For 8 crystals that contain gold, I calculated densities of states near the Fermi level with r2SCAN in Quantum ESPRESSO, and the table collects them. The crystal structures had been relaxed with PBEsol before these calculations. Keep in mind that the mean atomic mass is simply worked out from the formula.

| crystal | structure | DOS within 0.2 eV of the Fermi level (states/eV per atom) | mean atomic mass (u) |
|---|---|---|---|
| Ni2AgAu | Pmm2 | 1.043 | 105.56 |
| CdAu3 | Cu3Au type | 0.298 | 175.83 |
| Zn4Cu2AuPt | Pmmm | 0.252 | 97.58 |
| ZnAu | CsCl type | 0.209 | 131.18 |
| AuPd | R-3m | 0.578 | 151.69 |
| ZnAu3 | Cu3Au type | 0.301 | 164.07 |
| AgAuPt2 | Pmm2 | 0.432 | 173.75 |
| ScAlCdAu | F-43m | 0.304 | 95.33 |

Of all entries, Ni2AgAu shows the highest density of states near the Fermi level, 1.043 states/eV per atom, and ZnAu the lowest, 0.209 states/eV per atom. In this table, mean atomic mass and density of states near the Fermi level don't appear to be related in any clear way.